**Computed mean nearest-neighbour distance, density and formation energy of crystals that contain cobalt**

Calculated values (PBEsol, VASP 6.6.1) of the mean nearest-neighbour distance, density and formation energy are listed for 9 crystals that contain cobalt. The mean atomic mass follows directly from the formula and was not calculated.

```
crystal,structure,mean nearest-neighbour distance (Å),density (g/cm³),formation energy (eV/atom),mean atomic mass (u)
Ca2MnCoO6,P4/mmm,1.9980,4.73,-2.0610,29.00
K2TiCoO4,Pmm2,2.0661,4.36,-1.8015,31.12
Al10CoW,R-3,2.6625,4.79,-0.0914,42.72
Co2Pd3Si10,Immm,2.3448,5.55,-0.4190,47.87
TiAl3Co3Mo,R-3m,2.5776,6.49,-0.2326,50.20
Co3Ni5Si3Ge,Pm,2.3042,8.11,-0.5217,52.26
Al5CoIr,Cm,2.5172,6.50,-0.3338,55.15
CoNiRuGe6,P3m1,2.4335,7.81,-0.1760,72.72
CoNiRu2,Pmmm,2.5470,11.21,0.1573,79.94
```

CoNiRu2 has the highest density in the table, 11.21 g/cm³, and K2TiCoO4 the lowest, 4.36 g/cm³. Mean atomic mass and density mostly rise together: a higher mean atomic mass usually means a higher density. Counterexample: K2TiCoO4 and Ca2MnCoO6. Mean atomic mass: 31.12 u and 29.00 u. Density: 4.36 g/cm³ and 4.73 g/cm³. So K2TiCoO4 has the higher mean atomic mass and yet the lower density. K2TiCoO4 is less dense than Ca2MnCoO6 because its atoms occupy more space (11.864 Å³ against 10.180 Å³ per atom). This outweighs the higher mean atomic mass of K2TiCoO4. Of the crystals, 3 contain nickel. Their mean density is 9.04 g/cm³, against 5.40 g/cm³ for the others.